Below are change in volume per atom and distance to the site's neighbours for 9 point defects in crystals that contain scandium. These are calculated values, obtained with PET-MAD-S 1.6 in UPET.

```
crystal	crystal structure	defect	change in volume (%)	mean distance to neighbours (Å)
ScP	rock salt	6.25% Zr	-0.20	2.66
YSc3Al2N6	Pmm2	8.33% O	0.17	2.26
YSc2Al2N5	R3m	C-doped, cell of 40 atoms	0.54	2.17
ScAlInAs3	P3m1	16.7% C	-8.23	2.43
ScIrAs	P-62m	16.7% S	0.38	2.63
Sc5Al2N7	R-3m	14.3% O	3.65	2.26
Sc3AlIn2N6	Cm	16.7% O	0.60	2.30
Sc2GaInN4	P3m1	C-doped, cell of 32 atoms	0.71	2.14
ScRu3C	Pm-3m	12.5% Hf	0.09	2.85
```

Sc5Al2N7 with 14.3% O and ScAlInAs3 with 16.7% C mark the two ends of the change in volume per atom range. The value is 3.65 % for Sc5Al2N7 with 14.3% O and -8.23 % for ScAlInAs3 with 16.7% C. Crystals with a larger distance to the site's neighbours mostly have a smaller change in volume per atom. An exception: ScRu3C with 12.5% Hf has a larger distance to the site's neighbours than ScAlInAs3 with 16.7% C (2.85 Å against 2.43 Å), yet its change in volume per atom of 0.09 % is larger than the -8.23 % of ScAlInAs3 with 16.7% C. The 5 crystals that contain nitrogen have a mean change in volume per atom of 1.13 %. The others have a mean of -1.99 %.